This report covers 9 vanadium-doped crystals. For each of them I calculated the maximum atomic spin moment and substitution energy with PBEsol in VASP 6.6.1, and the table gives the values.

```json
[
  {"crystal": "BaSrCr2O6", "crystal structure": "Fm-3m", "defect": "V-doped, cell of 40 atoms", "max. spin moment of an atom (μB)": 1.754, "substitution energy (eV)": -2.33},
  {"crystal": "TlAgGeF6", "crystal structure": "F-43m", "defect": "V-doped, cell of 36 atoms", "max. spin moment of an atom (μB)": 0.966, "substitution energy (eV)": -1.63},
  {"crystal": "HfZn2GeO6", "crystal structure": "R3", "defect": "V-doped, cell of 40 atoms", "max. spin moment of an atom (μB)": 0.954, "substitution energy (eV)": -1.46},
  {"crystal": "CoMoSi", "crystal structure": "half-Heusler", "defect": "V-doped, cell of 24 atoms", "max. spin moment of an atom (μB)": 0.298, "substitution energy (eV)": -1.11},
  {"crystal": "CdGeP2", "crystal structure": "I-42d", "defect": "V-doped, cell of 32 atoms", "max. spin moment of an atom (μB)": 0.913, "substitution energy (eV)": 0.41},
  {"crystal": "Sr2TiMnO6", "crystal structure": "P4/mmm", "defect": "V-doped, cell of 40 atoms", "max. spin moment of an atom (μB)": 2.860, "substitution energy (eV)": 1.27},
  {"crystal": "Ba2ZnWO6", "crystal structure": "Fm-3m", "defect": "V-doped, cell of 40 atoms", "max. spin moment of an atom (μB)": 0.092, "substitution energy (eV)": 2.05},
  {"crystal": "ZrHf3O8", "crystal structure": "Amm2", "defect": "V-doped, cell of 24 atoms", "max. spin moment of an atom (μB)": 0.944, "substitution energy (eV)": 4.27},
  {"crystal": "Hf2SiSnO8", "crystal structure": "I-4m2", "defect": "V-doped, cell of 24 atoms", "max. spin moment of an atom (μB)": 1.022, "substitution energy (eV)": 5.39}
]
```

As far as these results go, there is no clear link between substitution energy and maximum atomic spin moment. The maximum atomic spin moment ranges from 0.092 μB for V-doped Ba2ZnWO6 to 2.860 μB for V-doped Sr2TiMnO6.

All defects I consider are neutral. Their energies refer to atoms exchanged with the pure elements.